## Elastic constant C13 and mean nearest-neighbour distance for a set of crystals of three elements

We calculated the elastic constant C13 and mean nearest-neighbour distance of 15 crystals of three elements with PBEsol. The runs were done in GPAW. The table shows the results.

```
crystal,C13 (GPa),mean nearest-neighbour distance (Å)
Al3SbP2 (P3m1),39.0,2.41
Ga2SbAs (P3m1),27.8,2.52
ScAl3O6 (R3),118.4,1.89
CdAg2S2 (P-3m1),69.1,2.64
NaInTe2 (R-3m),18.2,3.03
GaInS3 (R3c),54.0,2.43
HfWC (P3m1),144.6,2.17
AlInBi2 (P-4m2),31.6,2.80
LaLuO3 (P6_3/mmc),91.4,2.21
RbBiTe2 (P6_3/mmc),18.7,3.26
GaInSe2 (P4/mmm),50.9,2.81
TiTaAl2 (P4/mmm),98.8,2.80
CdSnO3 (R3c),111.3,2.08
Mg2SeS (P3m1),37.1,2.49
WMoC (P3m1),232.2,2.11
```

Crystals with a larger mean nearest-neighbour distance mostly have a lower elastic constant C13. The tendency does not hold for TiTaAl2 and Al3SbP2. The mean nearest-neighbour distance of TiTaAl2 is larger (2.80 Å, against 2.41 Å for Al3SbP2). Its elastic constant C13 is higher (98.8 GPa, against 39.0 GPa). The trend likewise fails for GaInSe2 and Ga2SbAs. With 2.81 Å, GaInSe2 has a larger mean nearest-neighbour distance than Ga2SbAs at 2.52 Å. But GaInSe2 has a higher elastic constant C13: 50.9 GPa against 27.8 GPa. The elastic constant C13 ranges from 18.2 GPa for NaInTe2 to 232.2 GPa for WMoC.